# Computed density of states near the Fermi level, distance to the site's neighbours and change in volume per atom of selected bismuth-doped crystals

This file covers 11 bismuth-doped crystals. Their density of states near the Fermi level, distance to the site's neighbours and change in volume per atom are results of calculations with PBEsol in the unnamed code, not measured values.

\begin{tabular}{lrrrrr}
\hline
crystal & crystal structure & defect & DOS within 0.4 eV of the Fermi level (states/eV per atom) & mean distance to neighbours (Å) & change in volume (\%) \\
\hline
SiGeSn2 & P3m1 & Bi-doped, cell of 32 atoms & 0.21 & 2.7604 & 1.098 \\
NbSiAs & P4/nmm & Bi-doped, cell of 24 atoms & 0.25 & 2.9221 & 2.615 \\
Cu2GeS3 & Imm2 & Bi-doped, cell of 30 atoms & 0.28 & 2.6544 & 2.659 \\
TiTaNb2N4 & P3m1 & Bi-doped, cell of 32 atoms & 0.32 & 2.3806 & 2.999 \\
HfTiSi4 & F222 & Bi-doped, cell of 36 atoms & 0.32 & 2.9757 & 2.504 \\
RhSn2 & I4/mcm & Bi-doped, cell of 24 atoms & 0.39 & 3.2506 & 1.032 \\
MoN & P6\_3mc & Bi-doped, cell of 32 atoms & 0.45 & 2.3920 & 3.862 \\
TaNbN & P3m1 & Bi-doped, cell of 27 atoms & 0.48 & 2.5592 & 2.137 \\
Zr4Ta3VC4N4 & P3m1 & Bi-doped, cell of 32 atoms & 0.53 & 2.4619 & 2.846 \\
BaRuO3 & R-3m & Bi-doped, cell of 30 atoms & 0.56 & 2.3331 & 7.260 \\
CaRu4Sn6 & I-42m & Bi-doped, cell of 33 atoms & 0.62 & 2.6921 & 0.511 \\
\hline
\end{tabular}

Crystals with a larger distance to the site's neighbours tend to have a smaller change in volume per atom, although the relation is not strict. Bi-doped HfTiSi4 and Bi-doped CaRu4Sn6 run against the tendency: with a distance to the site's neighbours of 2.9757 Å against 2.6921 Å, Bi-doped HfTiSi4 has the larger distance to the site's neighbours, whereas its change in volume per atom, 2.504 % against 0.511 %, is larger.

Values of the distance to the site's neighbours lie between 2.3331 Å, for Bi-doped BaRuO3, and 3.2506 Å, for Bi-doped RhSn2. The mean distance to the site's neighbours is 2.4484 Å for the 4 crystals that contain nitrogen and 2.7983 Å for the rest of the table.